# Comparing band gap, volume per atom and maximum zone-centre phonon frequency without LO shift across crystals that contain indium

All of the numbers in the following table come from calculations with PBEsol, run in Quantum ESPRESSO 7.5. They give the band gap, volume per atom and maximum zone-centre phonon frequency without LO shift of 6 crystals that contain indium. Keep in mind that PBEsol tends to give band gaps that are smaller than those found in measurements.

```json
[
  {"crystal": "InNi (P6/mmm)", "band gap (eV)": 0.00, "volume per atom (Å³)": 16.758, "max. phonon at Γ, no LO shift (cm⁻¹)": 246.2},
  {"crystal": "Al2InN3 (Immm)", "band gap (eV)": 2.44, "volume per atom (Å³)": 9.821, "max. phonon at Γ, no LO shift (cm⁻¹)": 662.0},
  {"crystal": "Li4VInO6 (Cm)", "band gap (eV)": 2.57, "volume per atom (Å³)": 11.501, "max. phonon at Γ, no LO shift (cm⁻¹)": 846.2},
  {"crystal": "TiInAu (half-Heusler)", "band gap (eV)": 0.44, "volume per atom (Å³)": 20.368, "max. phonon at Γ, no LO shift (cm⁻¹)": 199.4},
  {"crystal": "ScInN2 (Pmma)", "band gap (eV)": 0.99, "volume per atom (Å³)": 13.848, "max. phonon at Γ, no LO shift (cm⁻¹)": 588.6},
  {"crystal": "Li2InPd (F-43m)", "band gap (eV)": 0.00, "volume per atom (Å³)": 15.674, "max. phonon at Γ, no LO shift (cm⁻¹)": 383.3}
]
```

There is a clear trend between the maximum zone-centre phonon frequency without LO shift and the band gap. On the whole, the crystals with a higher maximum zone-centre phonon frequency without LO shift also show a larger band gap. An exception can be found in Li2InPd and TiInAu. With 383.3 cm⁻¹, Li2InPd has a higher maximum zone-centre phonon frequency without LO shift than TiInAu with 199.4 cm⁻¹, yet its band gap (0.00 eV) is smaller than the band gap of TiInAu (0.44 eV).